# Computed elastic constant C12 and volume per atom of selected crystals of space group P-43m

For 10 crystals of space group P-43m, the elastic constant C12 and volume per atom were calculated with PBEsol, using SIESTA 5.4.2, and are summarised in the table.

| crystal | C12 (GPa) | volume per atom (Å³) |
|---|---|---|
| Zn4TeSe3 | 48 | 24.295 |
| NaLi4Ag3S4 | 41 | 17.801 |
| Ge3As4 | 40 | 23.291 |
| In4Sb3P | 37 | 32.479 |
| Cu3AsSe4 | 67 | 21.531 |
| Ge3C5 | 128 | 10.297 |
| Cu3PSe4 | 68 | 20.578 |
| Sn3As4 | 33 | 27.458 |
| NbAu3Se4 | 20 | 27.685 |
| In4SbAs3 | 41 | 30.111 |

Values of the volume per atom range from 10.297 Å³ for Ge3C5 to 32.479 Å³ for In4Sb3P. A higher elastic constant C12 mostly goes with a smaller volume per atom. One departure from this is found for In4Sb3P compared with NbAu3Se4. The elastic constant C12 is higher for In4Sb3P (37 GPa against 20 GPa), but the volume per atom is larger (32.479 Å³ against 27.685 Å³).